The numbers below are calculated, not measured. They give Poisson's ratio, maximum zone-centre phonon frequency without LO shift and density of states near the Fermi level for 9 crystals that contain tungsten, from PBEsol runs in VASP 6.6.1.

| crystal | structure | Poisson's ratio | max. phonon at Γ, no LO shift (cm⁻¹) | DOS within 0.2 eV of the Fermi level (states/eV per atom) |
|---|---|---|---|---|
| WAs | I4_1md | 0.326 | 280 | 0.6 |
| W2Si3Ge | P4mm | 0.174 | 437 | 0.1 |
| Nb2WCN2 | P-6m2 | 0.246 | 692 | 0.3 |
| Rh2W | Cmcm | 0.289 | 250 | 0.8 |
| W3Si | Pm-3n | 0.285 | 327 | 0.4 |
| TiWN | Pmn2_1 | 0.273 | 632 | 0.5 |
| Ta2WMoN4 | Pmm2 | 0.284 | 604 | 0.4 |
| TaNbW2 | P4/mmm | 0.353 | 243 | 0.6 |
| TiRu6W | P4/mmm | 0.293 | 235 | 1.2 |

The highest maximum zone-centre phonon frequency without LO shift in the table belongs to Nb2WCN2 (692 cm⁻¹). The lowest belongs to TiRu6W (235 cm⁻¹). If you sort by maximum zone-centre phonon frequency without LO shift, the Poisson's ratio mostly drops as you go. A higher maximum zone-centre phonon frequency without LO shift tends to mean a lower Poisson's ratio. Compare TiWN with W2Si3Ge. TiWN has a higher maximum zone-centre phonon frequency without LO shift (632 cm⁻¹ against 437 cm⁻¹). Its Poisson's ratio, though, is higher: 0.273 against 0.174. I split the table. The 3 crystals that contain nitrogen average 643 cm⁻¹ in maximum zone-centre phonon frequency without LO shift. The remaining ones average 295 cm⁻¹.